The table below lists the surface energy, work function, density of states near the Fermi level and mean nearest-neighbour distance of 7 films that contain platinum, calculated with PBEsol in VASP.

| crystal | crystal structure | film | surface energy (J/m²) | work function (eV) | DOS within 0.2 eV of the Fermi level (states/eV per atom) | mean nearest-neighbour distance (Å) |
|---|---|---|---|---|---|---|
| CoPt(001) | C2/m | 13.3 Å | 2.36 | 5.31 | 1.179 | 2.54 |
| AlIn3Pt2(010) | Cmmm | 6.3 Å | 1.25 | 4.53 | 0.502 | 2.60 |
| CoCuPt(11-20) | P3m1 | 5.3 Å | 2.18 | 4.80 | 1.078 | 2.40 |
| HgPt3(111) | Cu3Au type | 9.3 Å | 1.26 | 5.28 | 1.055 | 2.77 |
| PtSn4(001) | Ccce | 9.6 Å | 0.80 | 4.42 | 0.546 | 2.68 |
| CoNiPdPt(110) | P4mm | 5.6 Å | 2.37 | 5.16 | 1.488 | 2.55 |
| CoNi2PtSi4(100) | P2_1/m | 7.7 Å | 1.90 | 5.13 | 0.449 | 2.28 |

A higher surface energy generally goes together with a larger work function in this table. Comparing CoCuPt(11-20) with HgPt3(111) gives a counterexample. The surface energy is higher for CoCuPt(11-20) (2.18 J/m² against 1.26 J/m²), while the work function is smaller (4.80 eV against 5.28 eV). Taking the 4 crystals that contain cobalt as a group gives a mean work function of 5.10 eV, compared with 4.74 eV for the rest of the table. The largest work function in the table belongs to CoPt(001), at 5.31 eV. The smallest belongs to PtSn4(001), at 4.42 eV.